We calculated Young's modulus, longitudinal speed of sound and minimum direct gap for 9 crystals that contain silicon. All values come from PBEsol calculations carried out in VASP.

| crystal | Young's modulus (GPa) | longitudinal speed of sound (km/s) | minimum direct gap (eV) |
|---|---|---|---|
| Si3Ge (P-4m2) | 145.1 | 7.3 | 0.521 |
| Li2HgSiTe3S (Cm) | 31.8 | 3.0 | 0.712 |
| SiGe2PbO8 (Cmmm) | 275.8 | 7.1 | 0.713 |
| InSiP (R3m) | 100.0 | 5.5 | 0.784 |
| TiSi2C3 (P6_3mc) | 223.8 | 9.5 | 1.097 |
| Si3CO8 (Cmmm) | 322.6 | 10.0 | 2.064 |
| Si5SnN8 (R-3m) | 504.1 | 10.7 | 2.421 |
| Si2GeSnO8 (C2/m) | 367.3 | 8.9 | 2.532 |
| Mg2SiO4 (spinel) | 294.0 | 9.8 | 4.934 |

In most pairs of crystals, the one with the higher Young's modulus also has the larger minimum direct gap. A departure from this pattern is seen for Si5SnN8 and Mg2SiO4. Their Young's moduli are 504.1 GPa and 294.0 GPa, so Si5SnN8 has the higher Young's modulus, but the minimum direct gaps are 2.421 eV and 4.934 eV, so the minimum direct gap of Si5SnN8 is smaller. The largest minimum direct gap in the table belongs to Mg2SiO4 (4.934 eV), the smallest to Si3Ge (0.521 eV). The mean minimum direct gap is 2.561 eV for the 4 crystals that contain oxygen and 1.107 eV for all other entries.